**Table of work function and surface energy for films with (110) faces that contain tin**

Below are calculated values of the work function and surface energy for 13 films with (110) faces that contain tin. The method is PBEsol, and the program is Quantum ESPRESSO.

```
crystal       crystal structure    film  work function (eV)  surface energy (J/m²)
CdRh2Sn(110)            Heusler   9.0 Å               4.759                    1.2
CoAg2Sn(110)              F-43m   9.0 Å               4.569                    1.0
AuSn4(110)                 Ccce   8.5 Å               4.153                    0.5
Ti2HgSn(110)               Pmmm   4.8 Å               4.342                    1.2
CuAu2Sn(110)               P4mm  10.1 Å               4.752                    0.7
SnP(110)                   I4mm   5.4 Å               4.639                    0.5
Cu2AuSn(110)               Cmcm  10.0 Å               4.494                    0.8
ZrPdSn(110)        half-Heusler   6.7 Å               4.200                    1.9
IrSn2(110)             fluorite  11.2 Å               4.611                    1.1
SiSn3(110)                I-42d  11.2 Å               4.240                    0.5
Mg2Sn(110)         antifluorite   7.1 Å               4.160                    0.7
ScAuSn(110)        half-Heusler  11.3 Å               4.211                    1.5
SnSe(110)             rock salt  10.5 Å               4.203                    0.5
```

In this table, the work function and the surface energy show no clear relation. The work function ranges from 4.153 eV for AuSn4(110) to 4.759 eV for CdRh2Sn(110). For ZrPdSn(110) and SnSe(110), the work function is nearly the same, 4.200 eV against 4.203 eV. The surface energy differs clearly, 1.9 J/m² against 0.5 J/m².